### Crystals that contain silicon, mean nearest-neighbour distance and density

The table lists the mean nearest-neighbour distance and density of 10 crystals that contain silicon, calculated with HSE12 in the unnamed code. Unlike the other columns, the mean atomic mass is fixed by the chemical formula.

| crystal | structure | mean atomic mass (u) | mean nearest-neighbour distance (Å) | density (g/cm³) |
|---|---|---|---|---|
| WSi3O8 | Immm | 33.0 | 1.79 | 6.390 |
| FeSi2 | P4/mmm | 37.3 | 2.33 | 5.204 |
| ZnCo2Si | P4/mmm | 52.8 | 2.36 | 8.221 |
| Zn2CdCo6Si3 | Cmmm | 56.8 | 2.36 | 8.362 |
| ZnCd2Co6Si3 | Cmmm | 60.7 | 2.38 | 8.567 |
| CdCo2Si | P4/mmm | 64.6 | 2.41 | 8.785 |
| Fe2PtSi | F-43m | 83.7 | 2.56 | 10.815 |
| Cu2HgSiTe4 | I-42m | 108.3 | 2.59 | 6.391 |
| CuAgHgSiTe4 | I-4 | 113.8 | 2.61 | 6.353 |
| Ag2HgSiTe4 | I-42m | 119.4 | 2.63 | 6.284 |

The highest density belongs to Fe2PtSi (10.815 g/cm³), the lowest density to FeSi2 (5.204 g/cm³). For these crystals, the mean atomic mass gives no clear indication of the density. For the 3 crystals that contain tellurium, the density averages 6.343 g/cm³, compared with 8.049 g/cm³ for all others.